Listed below are the calculated change in volume per atom and distance to the site's neighbours of 7 point defects in crystals that contain nitrogen. The calculations were done with PET-MAD-S 1.6 in UPET.

<table>
<tr><th>crystal</th><th>crystal structure</th><th>defect</th><th>change in volume (%)</th><th>mean distance to neighbours (Å)</th></tr>
<tr><td>Sr2NCl</td><td>R-3m</td><td>14.3% O</td><td>−0.95</td><td>2.646</td></tr>
<tr><td>Zr3N2</td><td>R-3c</td><td>8.33% Pb</td><td>2.84</td><td>2.643</td></tr>
<tr><td>WN</td><td>WC type</td><td>As-doped, cell of 36 atoms</td><td>1.38</td><td>2.398</td></tr>
<tr><td>TiTa2Nb2N5</td><td>C2/m</td><td>20% O</td><td>1.16</td><td>2.328</td></tr>
<tr><td>Ta3Nb5N8</td><td>P3m1</td><td>4.17% O</td><td>−0.13</td><td>2.255</td></tr>
<tr><td>TaMoN2</td><td>P-3m1</td><td>12.5% C</td><td>1.42</td><td>2.176</td></tr>
<tr><td>TiN</td><td>rock salt</td><td>C-doped, cell of 32 atoms</td><td>0.53</td><td>2.095</td></tr>
</table>

We find no clear connection between the change in volume per atom and the distance to the site's neighbours for these crystals. The distance to the site's neighbours is largest for Sr2NCl with 14.3% O (2.646 Å) and smallest for C-doped TiN (2.095 Å).